### Calculated minimum direct gaps for crystals of space group Immm

I ran rSCAN calculations in VASP 6.6.1 for 8 crystals of space group Immm, and the table collects the resulting minimum direct gaps. All structures used here come from an earlier relaxation with r2SCAN. The mean atomic mass column comes from the chemical formula alone, not from the calculations.

| crystal | minimum direct gap (eV) | mean atomic mass (u) |
|---|---|---|
| Mg5Zn2Se7 | 1.02 | 58 |
| Y3In2N5 | 1.27 | 57 |
| Sc3In2N5 | 1.47 | 43 |
| Li2NiO2 | 1.60 | 21 |
| Mg5Zn2S7 | 1.72 | 34 |
| Li2PdO2 | 2.11 | 30 |
| Al3In2N5 | 2.71 | 38 |
| Mg5Zn2O7 | 3.55 | 26 |

On the whole, the minimum direct gap goes down as the mean atomic mass goes up: where the mean atomic mass is higher, the minimum direct gap is usually smaller. An example that does not fit is Al3In2N5 against Li2NiO2: 38 u against 21 u in mean atomic mass, but 2.71 eV against 1.60 eV in minimum direct gap, so the minimum direct gap of Al3In2N5 is larger. Of all the entries, Mg5Zn2O7 comes out with the largest minimum direct gap (3.55 eV) and Mg5Zn2Se7 with the smallest (1.02 eV).